Using PBEsol in Quantum ESPRESSO 7.5, I worked out the volume per atom, density and density of states near the Fermi level for 13 crystals of space group Pm-3m, and these calculated values make up the table below. The mean atomic mass in the table is not a calculated result, as it follows directly from the chemical formula.

| crystal | mean atomic mass (u) | volume per atom (Å³) | density (g/cm³) | DOS within 0.2 eV of the Fermi level (states/eV per atom) |
|---|---|---|---|---|
| GaFe3N | 50 | 9.916 | 8.42 | 1.077 |
| Ti3InGe | 66 | 20.235 | 5.43 | 1.000 |
| Mn3InN | 59 | 11.154 | 8.74 | 0.806 |
| AlFe3B | 41 | 10.739 | 6.35 | 0.712 |
| Co3InN | 61 | 10.921 | 9.29 | 0.646 |
| Te | 128 | 31.126 | 6.81 | 0.561 |
| Ca3AuN | 66 | 21.622 | 5.09 | 0.510 |
| GaHg3N | 137 | 20.621 | 11.04 | 0.507 |
| Ti3NbN4 | 37 | 9.637 | 6.30 | 0.420 |
| As | 75 | 19.501 | 6.38 | 0.420 |
| ZrTa3C4 | 85 | 11.297 | 12.53 | 0.285 |
| Hf4BC3 | 95 | 12.562 | 12.57 | 0.263 |
| Mg3CuO4 | 25 | 9.264 | 4.49 | 0.165 |

On the whole, crystals with a higher mean atomic mass also have a larger volume per atom, although the pattern is not perfect. Hf4BC3 and Ca3AuN are a case where the tendency fails, since Hf4BC3 has the higher mean atomic mass (95 u compared with 66 u) but a volume per atom that is smaller (12.562 Å³ compared with 21.622 Å³).